### Calculated density, formation energy and volume per atom of crystals of space group P-31m

We calculated the density, formation energy and volume per atom of 12 crystals of space group P-31m with r2SCAN in VASP. The table collects the results.

| crystal | density (g/cm³) | formation energy (eV/atom) | volume per atom (Å³) |
|---|---|---|---|
| LiGaPb2O6 | 8.25 | −1.2867 | 11.815 |
| Nb6CN2 | 8.08 | −0.9384 | 13.645 |
| LiAlPb2O6 | 7.97 | −1.5670 | 11.340 |
| Nb6C5N | 7.87 | −0.7288 | 11.111 |
| Zr10AlGaSn6 | 7.39 | −0.6982 | 21.487 |
| Zr10AlCd6Sn | 7.32 | −0.1414 | 21.833 |
| SrW2O6 | 7.10 | −2.4175 | 14.321 |
| La10Sn6ICl | 6.50 | −1.1322 | 32.143 |
| CaZn5Te6 | 6.21 | −0.4451 | 25.250 |
| CaSb2O6 | 5.22 | −2.1398 | 13.412 |
| Mg5ZnTe6 | 5.10 | −0.8547 | 25.862 |
| SrGeTeS6 | 3.54 | −0.3813 | 25.001 |

Where the volume per atom is larger, the density is mostly lower. Zr10AlCd6Sn runs against this tendency: its volume per atom is larger than that of CaSb2O6 (21.833 Å³ vs. 13.412 Å³), but its density is higher (7.32 g/cm³ vs. 5.22 g/cm³). Zr10AlCd6Sn has the larger volume per atom but also the heavier atoms, 96.2 u on average compared with 42.2 u for CaSb2O6. This is why it is denser than CaSb2O6. Likewise, La10Sn6ICl has a larger volume per atom than SrGeTeS6 (32.143 Å³ vs. 25.001 Å³) but a higher density (6.50 g/cm³ vs. 3.54 g/cm³). Since density is mean atomic mass over volume per atom, the heavier atoms of La10Sn6ICl (125.8 u, compared with 53.4 u for SrGeTeS6) outweigh its larger volume per atom and make it denser.